## Calculated ionisation energy, electron affinity, mean nearest-neighbour distance and minimum direct gap for films that contain oxygen

Listed are 9 films that contain oxygen. For each, ionisation energy, electron affinity, mean nearest-neighbour distance and minimum direct gap were calculated with WC, using SIESTA 5.4.2.

| crystal | crystal structure | film | ionisation energy (eV) | electron affinity (eV) | mean nearest-neighbour distance (Å) | minimum direct gap (eV) |
|---|---|---|---|---|---|---|
| SnSiO4(010) | – | 10 Å, O at the surface | 7.087 | 6.06 | 1.861 | 1.1 |
| SnO2(001) | rutile | 4.8 Å | 6.151 | 5.91 | 2.004 | 0.5 |
| GeO2(0001) | P3_121 | 9.4 Å | 8.070 | 5.45 | 1.768 | 2.6 |
| Mg2Cd3O5(110) | – | 9 Å, Mg at the surface | 5.190 | 4.24 | 2.053 | 1.0 |
| CO2(001) | P4_12_12 | 4.2 Å | 8.811 | 3.90 | 1.307 | 5.0 |
| LiAlO2(001) | P4_12_12 | 6.3 Å | 6.416 | 2.62 | 1.757 | 3.8 |
| Mg5ZnO6(100) | – | 13 Å, Mg at the surface | 4.885 | 1.47 | 2.107 | 3.6 |
| LaOF(11-20) | R-3m | 6.0 Å | 4.359 | 0.38 | 2.392 | 4.0 |
| BaO(001) | rock salt | 8.2 Å | 2.443 | 0.33 | 2.670 | 2.2 |

- Among the crystals listed, mean nearest-neighbour distance is largest for BaO(001) and smallest for CO2(001), with 2.670 Å and 1.307 Å respectively.
- The data show a general tendency for mean nearest-neighbour distance to fall as ionisation energy rises.
- SnSiO4(010) departs from the tendency relative to LiAlO2(001): ionisation energy 7.087 eV against 6.416 eV, mean nearest-neighbour distance 1.861 Å against 1.757 Å. Its mean nearest-neighbour distance is thus larger although its ionisation energy is higher.